Using VASP with LDA, the entropy at 298 K, lattice parameter a, Grüneisen parameter and maximum zone-centre phonon frequency without LO shift were calculated for 11 crystals with the Heusler structure. The table below shows what came out.

| crystal | entropy at 298 K (J/(K·mol of atoms)) | a (Å) | Grüneisen parameter at 300 K | max. phonon at Γ, no LO shift (cm⁻¹) |
|---|---|---|---|---|
| LiAlCu2 | 27.5 | 5.75 | 1.763 | 446 |
| LiPd2Ge | 32.7 | 5.95 | 2.316 | 411 |
| LiGa2Rh | 31.4 | 5.93 | 1.918 | 400 |
| LiAlAu2 | 35.9 | 6.16 | 2.424 | 387 |
| LiGa2Ir | 32.6 | 5.97 | 1.920 | 386 |
| LiAlAg2 | 32.5 | 6.17 | 2.006 | 378 |
| Li2MgIn | 29.1 | 6.53 | 1.556 | 347 |
| Li2MgTl | 32.0 | 6.56 | 1.654 | 333 |
| Li2MgPb | 32.2 | 6.67 | 1.617 | 323 |
| TiNbMo2 | 30.2 | 6.28 | 1.721 | 279 |
| TiNbRu2 | 32.2 | 6.15 | 2.081 | 218 |

There is a tendency in the table: where the lattice parameter a is larger, the maximum zone-centre phonon frequency without LO shift is usually lower. It is a tendency, not a strict law, so some crystals may not follow it. Li2MgIn does not follow this pattern. Its lattice parameter a of 6.53 Å is larger than the 6.15 Å of TiNbRu2, yet its maximum zone-centre phonon frequency without LO shift, 347 cm⁻¹, is higher than that of TiNbRu2 (218 cm⁻¹).

The crystal with the highest maximum zone-centre phonon frequency without LO shift is LiAlCu2 (446 cm⁻¹), and the one with the lowest maximum zone-centre phonon frequency without LO shift is TiNbRu2 (218 cm⁻¹). For LiAlAg2 the lattice parameter a is 6.17 Å, and for TiNbRu2 it is 6.15 Å, which is very close. The maximum zone-centre phonon frequency without LO shift of the two is not close at all: 378 cm⁻¹ compared with 218 cm⁻¹.